Here are calculated distance to the site's neighbours and change in volume per atom for 11 point defects in crystals that contain tin. The calculations were done with MACE-MPA-0 in MACE.

```
crystal   crystal structure                                                              defect  mean distance to neighbours (Å)  change in volume (%)
Li2WSnO6                 R3                                          Hg-doped, cell of 40 atoms                           2.1930                   3.5
Cu3Sn              P6_3/mmc                                          Ag-doped, cell of 24 atoms                           2.7936                   1.9
Sn                     Cmce                                                            3.12% Pb                           3.4076                   0.5
SrLiSn             P6_3/mmc                                                            8.33% In                           3.0060                   0.5
SiGe2Sn                 R3m  Bi-doped, +3% biaxial strain in the (0001) plane, cell of 28 atoms                           2.7360                   0.3
CoRu2Sn             Heusler                                          Mn-doped, cell of 32 atoms                           2.6566                   0.1
Si4SnC5                 R3m                                                                5% N                           1.9742                  -0.3
SiSn                  P-3m1                                                             6.25% P                           2.6381                  -0.3
ScAuSn         half-Heusler                                          Hf-doped, cell of 24 atoms                           2.7917                  -0.5
RuSn2                I4/mcm                                                            6.25% As                           3.2101                  -1.2
SnS                    Pnma                                          Ir-doped, cell of 32 atoms                           2.3825                  -1.9
```

Distance to the site's neighbours ranges from 1.9742 Å for Si4SnC5 with 5% N up to 3.4076 Å for Sn with 3.12% Pb. Change in volume per atom does not follow distance to the site's neighbours in any obvious way in these data. With almost equal distances to the site's neighbours, 2.7936 Å for Ag-doped Cu3Sn and 2.7917 Å for Hf-doped ScAuSn, the two still differ clearly in change in volume per atom: 1.9 % against -0.5 %.